Crystals that contain lithium: band gaps

For 12 crystals that contain lithium, the band gaps were calculated with r2SCAN+D3(BJ) using GPAW. The results are given in the table. All crystal structures were relaxed beforehand with PBEsol. Values of the mean atomic mass were obtained from the formula, not from the calculations.

<table>
<tr><th>crystal</th><th>structure</th><th>band gap (eV)</th><th>mean atomic mass (u)</th></tr>
<tr><td>Li2CuBi</td><td>Heusler</td><td>0.000</td><td>71.6</td></tr>
<tr><td>Li2GaPTe</td><td>P4/mmm</td><td>0.000</td><td>48.4</td></tr>
<tr><td>Li2GaAu</td><td>F-43m</td><td>0.000</td><td>70.1</td></tr>
<tr><td>Li3Cd</td><td>Fm-3m</td><td>0.000</td><td>33.3</td></tr>
<tr><td>Li3Au</td><td>Fm-3m</td><td>0.000</td><td>54.4</td></tr>
<tr><td>CsLiGe2</td><td>Imm2</td><td>0.347</td><td>71.3</td></tr>
<tr><td>SrLiAlIn2P4</td><td>P-42m</td><td>1.073</td><td>52.8</td></tr>
<tr><td>Li3Sb</td><td>Fm-3m</td><td>1.117</td><td>35.6</td></tr>
<tr><td>Na2Li2SeO</td><td>R-3m</td><td>1.835</td><td>25.8</td></tr>
<tr><td>K2Li2TeS</td><td>Imma</td><td>3.292</td><td>42.0</td></tr>
<tr><td>Li2GeO3</td><td>Cmc2_1</td><td>4.391</td><td>22.4</td></tr>
<tr><td>CaLiF3</td><td>cubic perovskite</td><td>7.333</td><td>20.8</td></tr>
</table>

In general, the band gap is smaller where the mean atomic mass is higher. Although the mean atomic mass of SrLiAlIn2P4 (52.8 u) is higher than that of Li3Cd (33.3 u), the band gap of SrLiAlIn2P4 (1.073 eV) is larger than that of Li3Cd (0.000 eV).